### Maximum zone-centre phonon frequency without LO shift and mean nearest-neighbour distance for a set of crystals of space group P4/mmm

This table contains 12 crystals of space group P4/mmm and their maximum zone-centre phonon frequency without LO shift and mean nearest-neighbour distance, each calculated with SevenNet-l3i5 in SevenNet.

```
crystal     max. phonon at Γ, no LO shift (cm⁻¹)  mean nearest-neighbour distance (Å)
LaAl2FeO6                                  919.1                               1.9994
TaGaSn2O6                                  727.6                               2.1245
NbRuPb2O6                                  692.9                               2.1572
Ba3HfTi2O9                                 661.3                               2.1888
TiMoCN                                     611.7                               2.1377
ZrNbN2                                     479.1                               2.2605
Mg4GeC                                     340.6                               2.4988
MnFeCo6                                    294.6                               2.4505
ZrAl                                       280.9                               2.9848
NiMo                                       256.5                               2.6067
SnPb3Te3S                                  152.2                               3.1055
InAgSe                                     144.9                               2.8359
```

The maximum zone-centre phonon frequency without LO shift ranges from 144.9 cm⁻¹ for InAgSe to 919.1 cm⁻¹ for LaAl2FeO6. In most cases, a higher maximum zone-centre phonon frequency without LO shift goes with a smaller mean nearest-neighbour distance. The tendency does not hold for NbRuPb2O6 and TiMoCN. Although NbRuPb2O6 has the higher maximum zone-centre phonon frequency without LO shift, 692.9 cm⁻¹ compared with 611.7 cm⁻¹, its mean nearest-neighbour distance of 2.1572 Å is larger than the 2.1377 Å of TiMoCN. The mean maximum zone-centre phonon frequency without LO shift is 750.2 cm⁻¹ among the 4 crystals that contain oxygen and 320.1 cm⁻¹ among the others.